The 9 crystals of space group P4/mmm that contain nitrogen in the table below were treated with PBEsol in the unnamed plane-wave code, and their calculated mean nearest-neighbour distance, basal-plane phonon-limited resistivity at 300 K and elastic constant C11 are listed.

```
crystal    mean nearest-neighbour distance (Å)  basal-plane phonon-limited resistivity at 300 K (μΩ cm)  C11 (GPa)
Zr3HfN4                                 2.2564                                                     11.5      481.7
ZrHfN2                                  2.2621                                                     11.2      487.9
ZrHf3N4                                 2.2465                                                     11.2      493.4
ZrTiN2                                  2.1969                                                     21.3      497.5
Ti4CN3                                  2.1029                                                     16.8      556.0
HfNbCN                                  2.2331                                                     17.4      564.0
TiTaCN                                  2.1662                                                     19.1      573.7
Zr2HfTiN4                               2.2355                                                     17.0      616.8
Zr2TiTaN4                               2.2157                                                     27.2      623.8
```

- Broadly speaking, the basal-plane phonon-limited resistivity at 300 K and the mean nearest-neighbour distance move in opposite directions: where the former is higher, the latter is usually smaller.
- The comparison of Zr2TiTaN4 with Ti4CN3 runs counter to this trend. Although Zr2TiTaN4 has the higher basal-plane phonon-limited resistivity at 300 K of the two (27.2 μΩ cm against 16.8 μΩ cm), its mean nearest-neighbour distance is larger (2.2157 Å against 2.1029 Å).
- ZrHfN2 shows the largest mean nearest-neighbour distance (2.2621 Å) and Ti4CN3 the smallest (2.1029 Å).